### Calculated effective hole mass and band gap of crystals that contain phosphorus

Calculations with r2SCAN+rVV10, run in VASP, supply the effective hole mass and band gap of the 7 crystals that contain phosphorus in the table. All calculations start from structures that r2SCAN+D3(BJ) had already relaxed. The mean atomic mass in the table follows from the formula and not from the calculations.

| crystal | structure | mean atomic mass (u) | hole mass (mₑ) | band gap (eV) |
|---|---|---|---|---|
| NaSbP2Se6 | C2 | 68.1 | 1.03 | 1.4 |
| CuSbP2Se6 | C2 | 72.1 | 0.64 | 1.1 |
| Al4B4PN7 | Pmm2 | 17.5 | 1.09 | 1.8 |
| Ge3As2P | C2/m | 66.5 | 0.31 | 0.6 |
| GaB3PN3 | P3m1 | 21.9 | 0.55 | 0.7 |
| AlB3PN3 | P3m1 | 16.6 | 0.25 | 0.9 |
| AuSbP2Se6 | C2 | 85.5 | 0.80 | 1.2 |

A larger effective hole mass usually goes with a larger band gap, although the trend is not strict. Ge3As2P and AlB3PN3 run against this trend: Ge3As2P has the larger effective hole mass (0.31 mₑ against 0.25 mₑ), yet its band gap is smaller, 0.6 eV against 0.9 eV. Ge3As2P has the smallest band gap of the set and Al4B4PN7 the largest, with 0.6 eV and 1.8 eV.